The table below gives the outward shift of the neighbours, density of states near the Fermi level and defect formation energy of 11 sulfur vacancies, calculated with PBEsol in VASP 6.6.1.

| crystal | crystal structure | defect | mean outward shift of neighbours (Å) | DOS within 0.4 eV of the Fermi level (states/eV per atom) | defect formation energy (eV) |
|---|---|---|---|---|---|
| Nb4GaS8 | F-43m | S vacancy (4-fold site), cell of 25 atoms | -0.62 | 0.426 | 3.007 |
| Al4FeHgS8 | F-43m | S vacancy (next to 3 Al and 1 Hg), cell of 27 atoms | -0.27 | 0.211 | 1.451 |
| ReMoTe2S2 | Imm2 | S vacancy (next to 2 Mo and 1 Re), cell of 23 atoms | -0.04 | 0.420 | 3.895 |
| Re3MoTe4S4 | R3m | S vacancy (next to 3 Re), cell of 23 atoms | -0.03 | 0.413 | 4.016 |
| TiWCS | P-6m2 | S vacancy (next to 6 W), cell of 31 atoms | 0.00 | 0.391 | 0.856 |
| TiS | NiAs type | S vacancy, cell of 35 atoms | 0.05 | 0.665 | 4.324 |
| Cd3Se2S | P-3m1 | S vacancy, cell of 23 atoms | 0.08 | 0.144 | 2.019 |
| Cr2FeS4 | spinel | S vacancy, cell of 27 atoms | 0.14 | 0.569 | 3.367 |
| TiSn3Te4S4 | R3m | S vacancy (next to 2 Sn and 1 Ti), cell of 23 atoms | 0.17 | 0.362 | 1.259 |
| LiTiS2 | P-3m1 | S vacancy, cell of 35 atoms | 0.21 | 0.461 | 3.240 |
| TiSn3Se4S4 | C2/m | S vacancy (next to 2 Sn and 1 Ti), cell of 23 atoms | 0.21 | 0.222 | 0.961 |

Crystals with a higher defect formation energy tend to have a higher density of states near the Fermi level as well. For the S vacancy in Cd3Se2S and the S vacancy in TiWCS, the relation is reversed. The defect formation energy of the S vacancy in Cd3Se2S is higher (2.019 eV against 0.856 eV), but its density of states near the Fermi level is lower (0.144 states/eV per atom against 0.391 states/eV per atom).

The S vacancy in Re3MoTe4S4 and the S vacancy in LiTiS2 also run against the tendency: the S vacancy in Re3MoTe4S4 has the higher defect formation energy (4.016 eV against 3.240 eV), yet its density of states near the Fermi level is lower (0.413 states/eV per atom against 0.461 states/eV per atom). The highest defect formation energy in the table belongs to the S vacancy in TiS, at 4.324 eV, and the lowest to the S vacancy in TiWCS, at 0.856 eV. The defects here carry no charge, and the energies assume exchange of atoms with the pure elements.